Calculations with SevenNet-0 in SevenNet 0.13.0 were carried out for 6 films with (100) faces that contain germanium, and the resulting surface energy and mean nearest-neighbour distance are tabulated below.

| crystal | crystal structure | film | surface energy (J/m²) | mean nearest-neighbour distance (Å) |
|---|---|---|---|---|
| CoGe(100) | C2/m | 5.7 Å | 1.65 | 2.366 |
| CeNi2Ge2(100) | I4/mmm | 4.1 Å | 0.91 | 2.421 |
| NiPd2RuGe2(100) | P4/nmm | 5.5 Å | 1.38 | 2.439 |
| ZrNiGe2(100) | Pmn2_1 | 5.9 Å | 1.17 | 2.500 |
| WGe2(100) | I4/mmm | 14.9 Å | 1.08 | 2.641 |
| GeSn(100) | Fmmm | 5.5 Å | 0.27 | 2.666 |

Of the crystals listed, CoGe(100) has the highest surface energy (1.65 J/m²), while GeSn(100) has the lowest surface energy (0.27 J/m²). As a rule, though not without exceptions, the mean nearest-neighbour distance is smaller for those crystals whose surface energy is higher. The trend does not hold for ZrNiGe2(100) and CeNi2Ge2(100): although ZrNiGe2(100) has the higher surface energy of the two (1.17 J/m² against 0.91 J/m²), its mean nearest-neighbour distance of 2.500 Å is larger than the 2.421 Å of CeNi2Ge2(100).